Below are 14 sheets that contain magnesium. For each, the minimum direct gap, ionisation energy and electron affinity were calculated with PBE+D3(BJ), using GPAW.

| crystal | form | minimum direct gap (eV) | ionisation energy (eV) | electron affinity (eV) |
|---|---|---|---|---|
| Mg2H2O3 | 3 layers | 2.819 | 3.827 | 1.01 |
| MgZnH4O4 | single layer | 2.553 | 3.890 | 1.39 |
| Mg2BrCl3 | 2 layers | 5.463 | 7.838 | 2.37 |
| MgCl2 | parallel, Cl over Cl | 6.131 | 8.520 | 2.41 |
| MgBr2 | 2 layers | 4.699 | 7.322 | 2.62 |
| MgI2 | parallel, I over a deeper I | 4.062 | 6.432 | 2.63 |
| CaMg2Cl6 | single layer | 5.559 | 8.218 | 2.66 |
| CaMgCl4 | 2 layers | 5.375 | 8.082 | 2.76 |
| MgAl2H8 | 3 layers | 4.862 | 7.741 | 3.22 |
| MgPb3I8 | 2 layers | 2.563 | 6.081 | 3.58 |
| MgCdBr2Cl2 | single layer | 3.695 | 7.269 | 3.64 |
| MgSn2O3 | 2 layers | 1.697 | 4.894 | 3.73 |
| MgCdI4 | single layer | 2.533 | 6.265 | 3.96 |
| MgHgI4 | single layer | 2.061 | 6.157 | 4.14 |

A trend is visible. Crystals with a larger minimum direct gap mostly show a higher ionisation energy. Mg2H2O3 is an exception. Its minimum direct gap is larger than that of MgHgI4 (2.819 eV against 2.061 eV). Yet its ionisation energy, 3.827 eV, is lower than that of MgHgI4, 6.157 eV. On average, the minimum direct gap is 5.245 eV for the 5 crystals that contain chlorine, and 3.094 eV for the rest. The crystals MgZnH4O4 and MgPb3I8 have almost equal minimum direct gap (2.553 eV and 2.563 eV). Yet their ionisation energy is clearly different (3.890 eV and 6.081 eV).